Crystals that contain cadmium compared by bulk modulus and Young's modulus

In this section we look at 10 crystals that contain cadmium, whose bulk modulus and Young's modulus were calculated with SevenNet-0 in SevenNet 0.13.0 and are given in the table below.

<table>
<tr><th>crystal</th><th>bulk modulus (GPa)</th><th>Young's modulus (GPa)</th></tr>
<tr><td>Cd4Te2SeS (Pm)</td><td>36.9</td><td>28</td></tr>
<tr><td>Cd3TeSeS (P3m1)</td><td>40.9</td><td>32</td></tr>
<tr><td>CdSiSbN (P3m1)</td><td>57.1</td><td>33</td></tr>
<tr><td>MgZn2CdTe4 (Cm)</td><td>38.4</td><td>34</td></tr>
<tr><td>MgCd2CoO4 (P3m1)</td><td>96.7</td><td>62</td></tr>
<tr><td>MgZn2CdO4 (Ima2)</td><td>106.9</td><td>79</td></tr>
<tr><td>MgZn2CdO4 (Cm)</td><td>116.0</td><td>92</td></tr>
<tr><td>CdSiCS (P3m1)</td><td>123.2</td><td>133</td></tr>
<tr><td>Mg3CdSiSnO8 (R3m)</td><td>136.4</td><td>139</td></tr>
<tr><td>HfCdSi2O7 (C2)</td><td>147.3</td><td>148</td></tr>
</table>

In the table, HfCdSi2O7 has the highest bulk modulus and Cd4Te2SeS the lowest, with values of 147.3 GPa and 36.9 GPa respectively. We can see a general tendency here: where the bulk modulus is higher, the Young's modulus is mostly higher as well. The tendency does not hold for Cd3TeSeS and MgZn2CdTe4. With a higher bulk modulus (40.9 GPa against 38.4 GPa), Cd3TeSeS still has a lower Young's modulus (32 GPa against 34 GPa). Among the crystals, 3 contain tellurium. Their bulk modulus averages 38.7 GPa, and that of the others averages 111.9 GPa.